# Table of band gap, density and volume per atom: crystals that contain phosphorus

r2SCAN calculations in the unnamed plane-wave code gave the band gap, density and volume per atom listed here for 9 crystals that contain phosphorus. The mean atomic mass is not a calculated result but follows from the formula.

| crystal | structure | band gap (eV) | density (g/cm³) | mean atomic mass (u) | volume per atom (Å³) |
|---|---|---|---|---|---|
| Ta6As5P | P-62m | 0.0 | 12.070 | 124 | 17.096 |
| Mo2P3 | P-6m2 | 0.0 | 6.073 | 57 | 15.576 |
| Ca3Au3Sb2P | P-6 | 0.0 | 8.008 | 110 | 22.709 |
| InHgPSe | R3m | 0.2 | 6.449 | 106 | 27.381 |
| Al2Ga2SbAs2P | P2 | 0.8 | 4.348 | 62 | 23.675 |
| Li3P | P6_3/mmc | 1.1 | 1.470 | 13 | 14.629 |
| Ga3InB2P6 | C2 | 1.3 | 4.157 | 44 | 17.692 |
| Ga7BP8 | Pm | 1.3 | 4.081 | 47 | 18.988 |
| AlInP2 | P3m1 | 1.8 | 3.672 | 51 | 23.033 |

Crystals with a higher mean atomic mass mostly have a higher density as well. The trend fails for AlInP2 against Ga3InB2P6. With the higher mean atomic mass (51 u against 44 u), AlInP2 has the lower density (3.672 g/cm³ against 4.157 g/cm³). AlInP2 has heavier atoms than Ga3InB2P6, yet is less dense. The reason is the room they take up, 23.033 Å³ per atom against 17.692 Å³.